Screening of crystals of three elements: maximum atomic spin moment and formation energy

Listed below are the maximum atomic spin moment and formation energy of 10 crystals of three elements, as obtained from calculations at the PBEsol level with VASP.

```
crystal              max. spin moment of an atom (μB)  formation energy (eV/atom)
Fe2NiPd5 (I4/mmm)                                3.19                      -0.054
Cr2HgS4 (spinel)                                 2.86                      -0.585
Fe3Ni3Pt2 (P4mm)                                 2.84                      -0.117
TiCrN2 (Imma)                                    2.29                      -1.257
Co3Ni2Pt (I4_1/amd)                              1.72                      -0.027
Co2Ni3Cu (C2/m)                                  1.66                       0.030
Sr3Rh2O7 (I4/mmm)                                0.60                      -1.921
Zn3CuO4 (Imm2)                                   0.57                      -1.161
CuWN2 (P6_3/mmc)                                 0.34                      -0.072
HfTiCu3 (P4mm)                                   0.24                      -0.131
```

Within this set, the formation energy offers no reliable guide to the maximum atomic spin moment. Averaged over the 4 crystals that contain copper, the maximum atomic spin moment is 0.70 μB. The remaining crystals average 2.25 μB. Of all entries, Fe2NiPd5 has the largest maximum atomic spin moment and HfTiCu3 the smallest maximum atomic spin moment, at 3.19 μB and 0.24 μB respectively.